For 13 point defects in crystals that contain sodium, maximum gap near the Fermi level and substitution energy were calculated with PBEsol in VASP 6.6.1 and are tabulated below.

<table>
<tr><th>crystal</th><th>crystal structure</th><th>defect</th><th>max. gap near the Fermi level (eV)</th><th>substitution energy (eV)</th></tr>
<tr><td>Na2CdSiO4</td><td>C222_1</td><td>In-doped, cell of 32 atoms</td><td>2.15</td><td>7.53</td></tr>
<tr><td>NaLiAsPN4</td><td>I-4</td><td>C-doped, cell of 32 atoms</td><td>2.73</td><td>3.60</td></tr>
<tr><td>K2NaCl3</td><td>P-3m1</td><td>S-doped, cell of 24 atoms</td><td>3.77</td><td>3.56</td></tr>
<tr><td>KNa2BN2</td><td>I4/mmm</td><td>Pb-doped, cell of 30 atoms</td><td>1.33</td><td>2.78</td></tr>
<tr><td>NaI</td><td>rock salt</td><td>Ag-doped, cell of 32 atoms</td><td>2.84</td><td>2.38</td></tr>
<tr><td>KNaMg2As2</td><td>Pmm2</td><td>Si-doped, −1.5% biaxial strain in the (100) plane, cell of 24 atoms</td><td>0.85</td><td>2.37</td></tr>
<tr><td>NaCuSe</td><td>P4/nmm</td><td>Pb-doped, cell of 24 atoms</td><td>0.31</td><td>1.74</td></tr>
<tr><td>Na3Sb</td><td>Cmcm</td><td>Bi-doped, −1.2% biaxial strain in the (11-20) plane, cell of 32 atoms</td><td>0.37</td><td>0.21</td></tr>
<tr><td>Na2Cd3S4</td><td>P-43m</td><td>Mg-doped, cell of 36 atoms</td><td>1.28</td><td>0.03</td></tr>
<tr><td>Na2LiSbO4</td><td>P-6m2</td><td>Zn-doped, −1% biaxial strain in the (0001) plane, cell of 32 atoms</td><td>0.24</td><td>-0.45</td></tr>
<tr><td>KNaI2</td><td>R-3m</td><td>Cl-doped, cell of 28 atoms</td><td>3.67</td><td>-0.59</td></tr>
<tr><td>Na4HgP2</td><td>R-3m</td><td>Se-doped, cell of 28 atoms</td><td>0.74</td><td>-0.67</td></tr>
<tr><td>PaNa3F8</td><td>I4/mmm</td><td>Ba-doped, cell of 24 atoms</td><td>5.08</td><td>-1.39</td></tr>
</table>

Sorting by maximum gap near the Fermi level reveals no consistent pattern in the substitution energy. Among these crystals, Ba-doped PaNa3F8 shows the largest maximum gap near the Fermi level and Zn-doped Na2LiSbO4 the smallest, with 5.08 eV and 0.24 eV. Defect energies are for neutral defects, with atoms exchanged with the pure elements.